Table of density of states near the Fermi level, outward shift of the neighbours and maximum shift of a host atom for point defects in crystals that contain nickel

The table below lists the density of states near the Fermi level, outward shift of the neighbours and maximum shift of a host atom of 9 point defects in crystals that contain nickel, calculated with r2SCAN in the unnamed code.

```json
[
  {"crystal": "LiNiP2O7", "crystal structure": "C2", "defect": "Li-on-P antisite, cell of 33 atoms", "DOS within 0.4 eV of the Fermi level (states/eV per atom)": 0.10, "mean outward shift of neighbours (Å)": 0.350, "max. shift of a host atom (Å)": 0.83},
  {"crystal": "La2InNi2", "crystal structure": "P4/mbm", "defect": "Ni vacancy, cell of 29 atoms", "DOS within 0.4 eV of the Fermi level (states/eV per atom)": 0.73, "mean outward shift of neighbours (Å)": 0.058, "max. shift of a host atom (Å)": 0.19},
  {"crystal": "TiAl2NiCu4", "crystal structure": "Pmmm", "defect": "Ni-on-Ti antisite, cell of 32 atoms", "DOS within 0.4 eV of the Fermi level (states/eV per atom)": 0.51, "mean outward shift of neighbours (Å)": -0.033, "max. shift of a host atom (Å)": 0.18},
  {"crystal": "Ni3PtSi4", "crystal structure": "Pm", "defect": "Pt-on-Ni antisite (site 3 of 3), cell of 32 atoms", "DOS within 0.4 eV of the Fermi level (states/eV per atom)": 0.28, "mean outward shift of neighbours (Å)": 0.067, "max. shift of a host atom (Å)": 0.14},
  {"crystal": "NiAg2Sn", "crystal structure": "P4/nmm", "defect": "Ag-on-Sn antisite, cell of 32 atoms", "DOS within 0.4 eV of the Fermi level (states/eV per atom)": 0.44, "mean outward shift of neighbours (Å)": 0.044, "max. shift of a host atom (Å)": 0.12},
  {"crystal": "AlNi", "crystal structure": "R-3m", "defect": "Ni-on-Al antisite, cell of 32 atoms", "DOS within 0.4 eV of the Fermi level (states/eV per atom)": 0.52, "mean outward shift of neighbours (Å)": -0.038, "max. shift of a host atom (Å)": 0.09},
  {"crystal": "MnZnNi6", "crystal structure": "P4/mmm", "defect": "Ni vacancy (site 1 of 2), cell of 31 atoms", "DOS within 0.4 eV of the Fermi level (states/eV per atom)": 0.74, "mean outward shift of neighbours (Å)": -0.018, "max. shift of a host atom (Å)": 0.06},
  {"crystal": "NiPtMo", "crystal structure": "Imm2", "defect": "Mo-on-Ni antisite, cell of 27 atoms", "DOS within 0.4 eV of the Fermi level (states/eV per atom)": 0.69, "mean outward shift of neighbours (Å)": 0.017, "max. shift of a host atom (Å)": 0.05},
  {"crystal": "NiCu2", "crystal structure": "I4/mmm", "defect": "Ni-on-Cu antisite, cell of 27 atoms", "DOS within 0.4 eV of the Fermi level (states/eV per atom)": 0.74, "mean outward shift of neighbours (Å)": -0.008, "max. shift of a host atom (Å)": 0.01}
]
```

The largest maximum shift of a host atom in the table belongs to the Li-on-P antisite in LiNiP2O7 and the smallest maximum shift of a host atom to the Ni-on-Cu antisite in NiCu2. As a tendency, a crystal with a larger maximum shift of a host atom has a lower density of states near the Fermi level. Not every pair fits. Take the Ni vacancy in La2InNi2 (maximum shift of a host atom 0.19 Å, density of states near the Fermi level 0.73 states/eV per atom) and the Ag-on-Sn antisite in NiAg2Sn (maximum shift of a host atom 0.12 Å, density of states near the Fermi level 0.44 states/eV per atom): the Ni vacancy in La2InNi2 has the larger maximum shift of a host atom, yet its density of states near the Fermi level is higher.